Using VASP with PBE+D3, we computed the band gaps of 12 crystals that contain oxygen. The results are listed in the table. All crystals had first been relaxed with PBEsol, and these structures were then used for the calculations. Unlike the other columns, the mean atomic mass did not come from the calculations, since it follows from the formula alone.

```
crystal             band gap (eV)  mean atomic mass (u)
Al2O3 (R3m)                   4.2                  20.4
KCaCO3F (P-6m2)               4.5                  22.6
KZn2BCl2O3 (R32)              3.9                  33.3
CdSO4 (Pmn2_1)                3.4                  34.7
AlGaCu2O4 (P312)              1.5                  36.0
Cu2GeO4 (I4_1/amd)            0.0                  37.7
AlGaIn2O6 (R3)                2.2                  42.2
SrCu2O3 (Pmmn)                0.0                  43.8
CdSeO3 (Pnma)                 3.3                  47.9
SrSiGePbO6 (Pmmm)             0.5                  49.2
Cu3SeO2 (P-6m2)               0.0                  50.3
Ba2PbO4 (I4/mmm)              1.5                  78.0
```

When the crystals were compared, those with a higher mean atomic mass mostly had a smaller band gap. An exception to this was Ba2PbO4: its mean atomic mass (78.0 u) was higher than that of Cu2GeO4 (37.7 u), but its band gap (1.5 eV) was larger than that of Cu2GeO4 (0.0 eV). The mean band gap was 0.4 eV for the 4 crystals that contain copper and 2.9 eV for the remaining ones.